The volume per atom and Young's modulus of crystals of four elements

Using SevenNet-l3i5 in SevenNet, the volume per atom and Young's modulus were calculated for 9 crystals of four elements, and these values make up the table below.

| crystal | volume per atom (Å³) | Young's modulus (GPa) |
|---|---|---|
| MgZnSi2O6 (Cm) | 9.82 | 130.77 |
| Zr2Hf2H7O (Pm) | 9.84 | 74.42 |
| Sc2CoRuO6 (C2/m) | 11.59 | 84.70 |
| W3GeSn2O15 (Cm) | 12.71 | 132.24 |
| TiTaAl5Co (P4/mmm) | 15.20 | 75.30 |
| Hf2NiPtSi2 (P2_1/m) | 15.49 | 159.60 |
| ScTaSiGe (Pmc2_1) | 17.05 | 140.71 |
| ScZr4AlN2 (P-6m2) | 17.16 | 129.99 |
| Al2In2Sb3As (Pmm2) | 31.36 | 45.86 |

Of all the crystals in the table, Al2In2Sb3As has the largest volume per atom at 31.36 Å³, while MgZnSi2O6 has the smallest volume per atom at 9.82 Å³. Comparing the volume per atom with the Young's modulus, no clear relation between the two can be seen for these crystals. The mean volume per atom of the other crystals is 12.75 Å³, while the 3 that contain aluminium reach a mean of 21.24 Å³.